# Band gaps of crystals of space group C2/m that contain oxygen

Below are the band gaps of 6 crystals of space group C2/m that contain oxygen. None of these numbers are measured. They come from LDA calculations done in ABINIT. The atomic positions and cell shapes were taken from a prior PBE relaxation. The mean atomic mass column comes from the chemical formula alone, not from the calculations.

```
crystal    mean atomic mass (u)  band gap (eV)
Al2O3                        20            4.4
Sc2O3                        28            4.0
ZrTiO4                       34            2.6
Ga2O3                        37            1.9
Sr2HfPbO6                    66            1.9
Sr2HfRuO6                    55            0.0
```

The largest band gap in the table belongs to Al2O3 (4.4 eV), and the smallest to Sr2HfRuO6 (0.0 eV). On the whole, the band gap goes down as the mean atomic mass goes up: where the mean atomic mass is higher, the band gap is usually smaller. The trend does not hold everywhere. Sr2HfPbO6 has a higher mean atomic mass than Sr2HfRuO6 (66 u vs. 55 u), and still its band gap (1.9 eV) is larger than that of Sr2HfRuO6 (0.0 eV).